# Maximum gap near the Fermi level and change in volume per atom for a set of point defects in crystals that contain silicon

We ran PBEsol calculations in SIESTA for 12 point defects in crystals that contain silicon and report their maximum gap near the Fermi level and change in volume per atom in the following table.

| crystal | crystal structure | defect | max. gap near the Fermi level (eV) | change in volume (%) |
|---|---|---|---|---|
| Mg2Si | antifluorite | Ge-doped, cell of 24 atoms | 0.2 | 0.2 |
| Si2C3 | R-3m | 5.56% B | 0.6 | 1.3 |
| Si3Bi2O9 | P6_3/m | S-doped, cell of 28 atoms | 2.8 | 5.3 |
| SiC2N4 | Pn-3m | Ge-doped, cell of 56 atoms | 2.5 | -7.1 |
| SiO2 | P6_322 | H-doped, cell of 36 atoms | 2.9 | 1.3 |
| ZnSiN2 | R3m | Ga-doped, −1.6% biaxial strain in the (0001) plane, cell of 28 atoms | 1.1 | 0.6 |
| Si2Ge3Sn | Cm | 25% Al | 0.4 | 1.5 |
| TiSiO4 | Cmmm | 25% Al | 1.3 | 1.6 |
| KLaSiS4 | P2_1/m | Ba-doped, cell of 28 atoms | 2.2 | 1.1 |
| HfSi3O8 | P2/m | 6.25% N | 1.1 | 0.6 |
| VCoSi | I-4m2 | Nb-doped, −1% biaxial strain in the (001) plane, cell of 24 atoms | 0.5 | 1.0 |
| SiGe5N8 | Pm | Ga-doped, cell of 28 atoms | 2.4 | 0.9 |

We see no clear connection between the change in volume per atom and the maximum gap near the Fermi level among these crystals. The largest change in volume per atom belongs to S-doped Si3Bi2O9, at 5.3 %. The smallest belongs to Ge-doped SiC2N4, at -7.1 %.